## Crystals of space group P3m1: density of states near the Fermi level and maximum atomic spin moment

I ran LDA calculations in GPAW 26.7.0 for 8 crystals of space group P3m1, and the table gives the resulting density of states near the Fermi level and maximum atomic spin moment.

| crystal | DOS within 0.2 eV of the Fermi level (states/eV per atom) | max. spin moment of an atom (μB) |
|---|---|---|
| NiCu | 1.130 | 0.40 |
| HfTiNbO6 | 0.471 | 0.46 |
| HfTiVO6 | 0.315 | 0.98 |
| CoIrRu | 1.262 | 1.00 |
| CoNiCu | 1.019 | 1.48 |
| FeGe2Te2Se | 0.877 | 1.72 |
| MnSiSb2 | 0.557 | 3.08 |
| LaMn2BiSb | 0.656 | 3.28 |

The density of states near the Fermi level does not follow the maximum atomic spin moment in any recognisable pattern here. The density of states near the Fermi level ranges from 0.315 states/eV per atom for HfTiVO6 to 1.262 states/eV per atom for CoIrRu. It should be kept in mind that such calculations do not show whether every one of these crystals can be made. Some are known only as hypothetical structures.